**Calculated electron affinity, ionisation energy and band gap of films that contain oxygen**

Listed below are 8 films that contain oxygen together with their electron affinity, ionisation energy and band gap, as calculated with PBEsol in GPAW 26.7.0. The geometries used here come from an earlier relaxation with PBE.

| crystal | crystal structure | film | electron affinity (eV) | ionisation energy (eV) | band gap (eV) |
|---|---|---|---|---|---|
| Cu2O(111) | Pn-3m | 10.0 Å | 4.01 | 4.523 | 0.509 |
| Ta2O5(010) | Cmmm | 19.7 Å | 4.98 | 5.686 | 0.710 |
| SiO2(001) | rutile | 4.0 Å | 5.10 | 6.913 | 1.809 |
| MgZnO2(11-20) | P3m1 | 9.9 Å | 3.91 | 5.856 | 1.949 |
| MgV2O6(010) | C2/m | 3.5 Å | 4.98 | 7.302 | 2.325 |
| ZrTiO4(100) | I-4m2 | 5.9 Å | 4.29 | 6.757 | 2.466 |
| ZnWO4(001) | P2/c | 10.0 Å | 4.75 | 7.795 | 3.043 |
| ZrHfO4(100) | I-4m2 | 8.1 Å | 2.92 | 6.775 | 3.853 |

In this set, no crystal exceeds ZnWO4(001) in ionisation energy (7.795 eV), and none falls below Cu2O(111) (4.523 eV). Crystals with a larger band gap mostly show a higher ionisation energy too, even if a few do not follow this pattern. A counterexample is provided by ZrTiO4(100) and SiO2(001). With a band gap of 2.466 eV, ZrTiO4(100) lies above SiO2(001) at 1.809 eV, but its ionisation energy, at 6.757 eV, is lower than the 6.913 eV found for SiO2(001).